Collected here are 7 crystals that contain silver together with their densities of states near the Fermi level, as calculated in VASP 6.6.1 with PBEsol. The crystal structures had been relaxed beforehand with a different method, LDA. The mean atomic mass listed here follows from the formula and is not an outcome of the calculations.

| crystal | structure | DOS within 0.2 eV of the Fermi level (states/eV per atom) | mean atomic mass (u) |
|---|---|---|---|
| Al5Ag | P2/m | 0.36 | 40.46 |
| Al2CuAg | P4mm | 0.36 | 56.34 |
| La2AlGaAg4 | R-3m | 0.40 | 100.75 |
| La2ZnGaAg4 | R-3m | 0.52 | 105.55 |
| La2GaCdAg4 | R-3m | 0.54 | 111.43 |
| GaFeAg2Te4 | I-4 | 0.64 | 106.46 |
| Ta6AlAg | Pm-3 | 1.36 | 152.57 |

Crystals with a higher density of states near the Fermi level tend to have a higher mean atomic mass as well. One exception is GaFeAg2Te4, which has a higher density of states near the Fermi level than La2GaCdAg4 (0.64 states/eV per atom against 0.54 states/eV per atom) but a lower mean atomic mass (106.46 u against 111.43 u).

These results say nothing about whether every crystal listed can be synthesised, and some are known only as computed structures.